### Crystals that contain oxygen: formation energy, density and net spin moment per atom

For each of 7 crystals that contain oxygen, formation energy, density and net spin moment per atom are given. These were obtained with LDA, run in VASP.

```
crystal    structure  formation energy (eV/atom)  density (g/cm³)  net moment per atom (μB)
Hf3VO8          Amm2                     -3.5663             9.77                     0.083
Co2SiO4        I-42m                     -1.6907             4.30                     0.857
Hf3VO8          Pmm2                     -3.5661             9.74                     0.083
HfVO4         Pmc2_1                     -3.1418             4.85                     0.138
TiV2WO8         Cmmm                     -2.8188             6.37                     0.236
Ba3VO5        I4/mcm                     -2.9824             6.03                     0.107
La2RuBiO6      Fm-3m                     -2.1866             8.09                     0.063
```

- The largest net spin moment per atom is found for Co2SiO4 (0.857 μB), the smallest for La2RuBiO6 (0.063 μB).
- A tendency is seen: as the net spin moment per atom rises, the density mostly falls.
- The trend is not followed by Hf3VO8 (Amm2) and La2RuBiO6. The net spin moment per atom of Hf3VO8 (Amm2) is larger (0.083 μB, against 0.063 μB for La2RuBiO6), while the density of Hf3VO8 (Amm2), at 9.77 g/cm³, is higher than the 8.09 g/cm³ of La2RuBiO6.